The table below lists the volume per atom, band gap and formation energy of 11 crystals of space group Amm2, all calculated with LDA in CP2K.

| crystal | volume per atom (Å³) | band gap (eV) | formation energy (eV/atom) |
|---|---|---|---|
| Si5C7 | 12.726 | 0.00 | 0.727 |
| AlBSb2 | 21.690 | 0.00 | 0.662 |
| GaIn3BiAs3 | 28.387 | 0.00 | -0.098 |
| In8As5P3 | 26.585 | 0.00 | -0.210 |
| AlB5P3N3 | 12.323 | 0.41 | -0.245 |
| Al4Sb3As | 26.808 | 0.57 | -0.246 |
| ZnCdSeS | 19.680 | 0.00 | -0.368 |
| GaB5P2N4 | 11.823 | 0.19 | -0.418 |
| Al8As5P3 | 21.417 | 1.36 | -0.547 |
| Zn3CdS2O2 | 16.656 | 0.78 | -1.111 |
| SnSiO3 | 12.495 | 0.77 | -1.378 |

The data suggest that the band gap tends to decrease as the formation energy increases, even if not every crystal follows this. AlB5P3N3 and ZnCdSeS are a case where the tendency fails, since AlB5P3N3 has the higher formation energy (-0.245 eV/atom compared with -0.368 eV/atom) but a band gap that is larger (0.41 eV compared with 0.00 eV). With LDA, calculated band gaps tend to be smaller than the measured values. The calculations say nothing about whether all these crystals can be made, and a number of them exist only on paper.